Table of minimum direct gap, formation energy and effective electron mass for crystals of four elements

Listed below are 8 crystals of four elements with their minimum direct gap, formation energy and effective electron mass, as calculated with r2SCAN in VASP.

```json
[
  {"crystal": "ZrHf2SiO8", "structure": "C222", "minimum direct gap (eV)": 4.52, "formation energy (eV/atom)": -3.50, "electron mass (mₑ)": 0.817},
  {"crystal": "Ca3ZrSn2O9", "structure": "Cmmm", "minimum direct gap (eV)": 3.83, "formation energy (eV/atom)": -2.74, "electron mass (mₑ)": 0.329},
  {"crystal": "ZrHfTi2O8", "structure": "Cm", "minimum direct gap (eV)": 3.41, "formation energy (eV/atom)": -3.56, "electron mass (mₑ)": 0.938},
  {"crystal": "NaLaZr2O6", "structure": "Fm-3m", "minimum direct gap (eV)": 3.16, "formation energy (eV/atom)": -3.39, "electron mass (mₑ)": 2.602},
  {"crystal": "HfSnPb2O6", "structure": "P4mm", "minimum direct gap (eV)": 3.10, "formation energy (eV/atom)": -2.23, "electron mass (mₑ)": 0.345},
  {"crystal": "Ba3Ti2SnO9", "structure": "Cmmm", "minimum direct gap (eV)": 2.76, "formation energy (eV/atom)": -3.13, "electron mass (mₑ)": 2.179},
  {"crystal": "Cd2SiSnO6", "structure": "R3", "minimum direct gap (eV)": 2.40, "formation energy (eV/atom)": -1.92, "electron mass (mₑ)": 0.247},
  {"crystal": "GaInTeS2", "structure": "Imm2", "minimum direct gap (eV)": 2.22, "formation energy (eV/atom)": -0.68, "electron mass (mₑ)": 0.247}
]
```

The crystals with the higher formation energy generally had the smaller effective electron mass. The tendency did not hold for NaLaZr2O6 and ZrHfTi2O8. With a higher formation energy (-3.39 eV/atom against -3.56 eV/atom), NaLaZr2O6 nevertheless had the larger effective electron mass of the two (2.602 mₑ against 0.938 mₑ). The calculations did not settle whether each of these crystals can be made. Some of them exist only on paper.